Effective hole masses across a set of crystals of space group Pm

For 9 crystals of space group Pm, the effective hole masses were calculated with vdW-DF-C09 using SIESTA 5.4.2, and the results are collected in the following table. All structures entering these calculations had previously been relaxed with PBE. Of the quantities in the table, the mean atomic mass is the one that follows from the formula rather than from a calculation.

```
crystal       mean atomic mass (u)  hole mass (mₑ)
La2LuAlO6                     57.6            2.95
ZrSi4GeN8                     27.7            1.38
Sc5Al3N8                      26.1            0.42
Y3Sc4InN8                     42.1            0.42
Al5GaAs5P                     50.9            0.22
Al5GaSb2As3P                  58.7            0.18
Al5GaSb3As2P                  62.6            0.16
Al5GaSb4AsP                   66.5            0.16
Al5GaSb5P                     70.4            0.15
```

The effective hole mass ranges from 0.15 mₑ for Al5GaSb5P to 2.95 mₑ for La2LuAlO6. Sorting the crystals by mean atomic mass reveals a general tendency for the effective hole mass to be smaller where the mean atomic mass is higher. A counterexample is provided by La2LuAlO6, whose mean atomic mass of 57.6 u is higher than the 26.1 u of Sc5Al3N8, while its effective hole mass of 2.95 mₑ is larger than that of Sc5Al3N8, which is 0.42 mₑ. Although the mean atomic mass of La2LuAlO6 (57.6 u) is close to that of Al5GaSb2As3P (58.7 u), the effective hole mass is 2.95 mₑ for the one and 0.18 mₑ for the other. Separating the table into the 5 crystals that contain gallium and the rest gives mean values of the effective hole mass of 0.17 mₑ and 1.29 mₑ respectively.